Here you will find 18 oxygen vacancies in crystals that contain oxygen, each with its maximum shift of a host atom and outward shift of the neighbours. None of these values are measured. They come from PBE calculations run in VASP.

```
crystal,crystal structure,defect,max. shift of a host atom (Å),mean outward shift of neighbours (Å)
MgZnO2,Cm,"O vacancy (next to 1 Mg and 3 Zn), −2% biaxial strain in the (10-10) plane, cell of 31 atoms",0.66,-0.050
HfTiPb2O6,Pmm2,"O vacancy (next to 2 Ti), cell of 29 atoms",0.26,0.209
Zn4CdO5,Cm,"O vacancy (site 3 of 5), cell of 29 atoms",0.36,-0.174
SrBe3O4,P-62c,"O vacancy (3-fold site), cell of 47 atoms",0.08,-0.007
K3TaNb2O9,P4mm,"O vacancy (site 3 of 6), cell of 29 atoms",0.10,0.093
ZrHf3O8,Amm2,"O vacancy (site 5 of 6), cell of 23 atoms",0.09,-0.065
TaNbAs2O10,Pm,"O vacancy (site 1 of 10), cell of 27 atoms",1.65,0.223
SrTiO3,Amm2,"O vacancy (5-fold site), cell of 29 atoms",0.25,0.048
TaAsO5,P4/nmm,"O vacancy (next to 2 Ta), cell of 27 atoms",0.20,0.107
MgZn2O3,P3m1,"O vacancy (site 5 of 6), cell of 35 atoms",0.18,-0.125
WO3,P2_1/c,"O vacancy (site 2 of 6), cell of 31 atoms",0.38,0.364
ZnO,rock salt,"O vacancy, cell of 31 atoms",0.06,-0.058
HfO2,P4_2/mnm,"O vacancy, cell of 23 atoms",0.06,-0.017
CdNiO2,R-3m,"O vacancy, cell of 31 atoms",0.11,-0.061
ScTaO4,I4_1md,"O vacancy (next to 2 Sc and 1 Ta), cell of 35 atoms",0.11,0.010
Ga2O3,R-3c,"O vacancy, cell of 39 atoms",0.30,-0.083
BaZrO3,cubic perovskite,"O vacancy, cell of 39 atoms",0.03,0.015
Cu2O,Pn-3m,"O vacancy, cell of 47 atoms",0.33,-0.329
```

Knowing the outward shift of the neighbours of a crystal in this table tells you little about its maximum shift of a host atom. Of the crystals listed, the O vacancy in TaNbAs2O10 has the largest maximum shift of a host atom (1.65 Å) and the O vacancy in BaZrO3 the smallest (0.03 Å).